## Sheets that contain oxygen: ionisation energy, band gap and electron affinity

This page collects calculated ionisation energy, band gap and electron affinity for 10 sheets that contain oxygen. The calculations used LDA in GPAW. The crystal structures were relaxed beforehand with rev-vdW-DF2.

```
crystal                          form  ionisation energy (eV)  band gap (eV)  electron affinity (eV)
GeSiO3                   single layer                   6.074          4.216                     1.9
PbHClO                   single layer                   6.000          3.214                     2.8
PbSeO3                       2 layers                   6.187          3.100                     3.1
HfSnO3                       2 layers                   5.199          2.532                     2.7
SnO                      single layer                   5.667          2.483                     3.2
TiGeO3                   single layer                   5.929          1.797                     4.1
GeSnO2                   single layer                   5.781          1.656                     4.1
BiIO                     single layer                   6.498          1.423                     5.1
Sn2PbO3                      2 layers                   4.699          1.362                     3.3
WO2      turned 180°, O over a hollow                   6.492          1.143                     5.3
```

In this table, the band gap tends to drop as the electron affinity rises. An example against the trend: TiGeO3 has an electron affinity of 4.1 eV, Sn2PbO3 one of 3.3 eV. The band gap of TiGeO3 is 1.797 eV, which is larger than 1.362 eV for Sn2PbO3. The largest band gap in the table belongs to GeSiO3, at 4.216 eV. The smallest belongs to WO2, at 1.143 eV.